Table of density, volume per atom and formation energy for crystals that contain tin

Using UPET at the PET-MAD-S 1.6 level, we calculated the density, volume per atom and formation energy of 9 crystals that contain tin. The results are tabulated below. These results say nothing about whether every crystal listed can actually be made. Some are known only as calculated structures.

| crystal | density (g/cm³) | volume per atom (Å³) | formation energy (eV/atom) |
|---|---|---|---|
| Cs2SnPbCl6 (P4/mmm) | 3.76 | 35.54 | -1.7185 |
| Sn7C (P3m1) | 5.75 | 30.44 | 0.4842 |
| SnPbSeS (R3m) | 6.69 | 27.11 | -0.5501 |
| Mg6SiGeSn (Imm2) | 2.97 | 22.72 | -0.2612 |
| Si12Ge3Sn (Cm) | 3.26 | 21.42 | 0.0377 |
| Hf5Ge2SnC2 (R3m) | 9.55 | 20.52 | -0.0802 |
| TaSiSnC (Pmm2) | 8.39 | 16.82 | 0.5214 |
| GeSn5N8 (Pm) | 5.81 | 15.90 | 0.1659 |
| GeSnC2 (R3m) | 6.17 | 14.50 | 0.7130 |

On the whole, the volume per atom tends to fall as the formation energy rises. Sn7C and Hf5Ge2SnC2 go against this tendency. Sn7C has the higher formation energy (0.4842 eV/atom against -0.0802 eV/atom), yet its volume per atom is larger (30.44 Å³ against 20.52 Å³). The 5 crystals that contain germanium have a mean volume per atom of 19.01 Å³, compared with 27.48 Å³ for the rest.